**Crystals that contain tin, mean nearest-neighbour distance and Fermi velocity**

Calculated mean nearest-neighbour distance and Fermi velocity for 6 crystals that contain tin (PBEsol, VASP). Mean atomic masses were taken from the formulae and are not outputs of the runs.

| crystal | mean nearest-neighbour distance (Å) | mean Fermi velocity (×10⁵ m/s) | mean atomic mass (u) |
|---|---|---|---|
| KSnS2 (R-3m) | 2.8363 | 2.521 | 55 |
| NbSnC2 (P-4m2) | 2.1124 | 4.239 | 59 |
| ZrSiSnC (Pmm2) | 2.1726 | 3.472 | 63 |
| MnNi2Sn (Heusler) | 2.5819 | 4.387 | 73 |
| MgCuPdSn (F-43m) | 2.7560 | 11.065 | 78 |
| Co2AgSn (F-43m) | 2.6574 | 2.146 | 86 |

Between the mean nearest-neighbour distance and the Fermi velocity there is no clear connection in this set. The largest mean nearest-neighbour distance in the table is that of KSnS2 (2.8363 Å), the smallest that of NbSnC2 (2.1124 Å).